### Crystals that contain cobalt: calculated density of states near the Fermi level and net spin moment per atom

The following table reports calculated density of states near the Fermi level and net spin moment per atom for 11 crystals that contain cobalt, obtained with LDA (VWN) in FLEUR. The geometries underlying these results were relaxed with PBE in a preceding step.

| crystal | DOS within 0.2 eV of the Fermi level (states/eV per atom) | net moment per atom (μB) |
|---|---|---|
| FeCoSiGe (P4mm) | 0.71 | 0.000 |
| Fe4Co (I4/mmm) | 0.72 | 2.312 |
| FeCoNiPt (Pmmm) | 0.78 | 1.365 |
| LaCoO3 (R-3c) | 0.80 | 0.276 |
| LaMnCo (Imma) | 0.91 | 1.016 |
| Fe2CoRh (Cmcm) | 0.98 | 2.127 |
| Fe2CoPt (R3m) | 1.04 | 1.832 |
| TiNbCoRu (P4mm) | 1.09 | 0.265 |
| Fe4Co3Ni (Cmmm) | 1.10 | 2.091 |
| CoPdPtRu (Pmmm) | 1.64 | 0.644 |
| CoPd3 (Cu3Au type) | 1.72 | 0.772 |

- Of all entries, the net spin moment per atom is largest for Fe4Co, at 2.312 μB, and smallest for FeCoSiGe, at 0.000 μB.
- The net spin moment per atom and the density of states near the Fermi level vary largely independently of one another in the present data.
- Separating the 6 crystals that contain iron from the rest gives mean values of the net spin moment per atom of 1.621 μB and 0.595 μB, respectively.

Calculations of this kind do not show whether all of these crystals can be made, and some of them exist only on paper.